For 9 crystals that contain tellurium, the elastic constant C12, minimum optical phonon frequency, Debye temperature and density given here come from Stillinger-Weber calculations run in LAMMPS.

\begin{tabular}{lrrrrr}
\hline
crystal & structure & C12 (GPa) & min. optical phonon at Γ (cm⁻¹) & elastic Debye temperature (K) & density (g/cm³) \\
\hline
Zn3CdTeS3 & P3m1 & 76.26 & 53.1 & 332 & 4.7 \\
Zn4TeSe3 & P3m1 & 64.27 & 48.7 & 281 & 5.3 \\
Zn2TeSe & R3m & 61.95 & 76.2 & 277 & 5.5 \\
Cd5TeSe4 & I-4m2 & 26.32 & 49.1 & 236 & 5.8 \\
Zn2Cd3Te5 & R3m & 35.38 & 29.3 & 197 & 5.8 \\
Zn4HgTe5 & I-4 & 38.00 & 63.9 & 189 & 6.2 \\
Cd2HgTe2Se & I-4m2 & 26.81 & 53.9 & 185 & 6.6 \\
Cd4HgTe5 & I-4 & 30.14 & 63.8 & 177 & 6.3 \\
HgZnTe2 & R3m & 38.25 & 45.3 & 166 & 7.0 \\
\hline
\end{tabular}

- Crystals with a higher Debye temperature mostly have a lower density, though not without exception.
- The tendency does not hold for Cd2HgTe2Se and Cd4HgTe5. With a higher Debye temperature (185 K against 177 K), Cd2HgTe2Se still has a higher density (6.6 g/cm³ against 6.3 g/cm³).
- The Debye temperature of Zn3CdTeS3, 332 K, is the highest Debye temperature listed, while that of HgZnTe2, 166 K, is the lowest Debye temperature.
- For the 4 crystals that contain mercury, the mean Debye temperature comes to 179 K, while the other crystals give 265 K.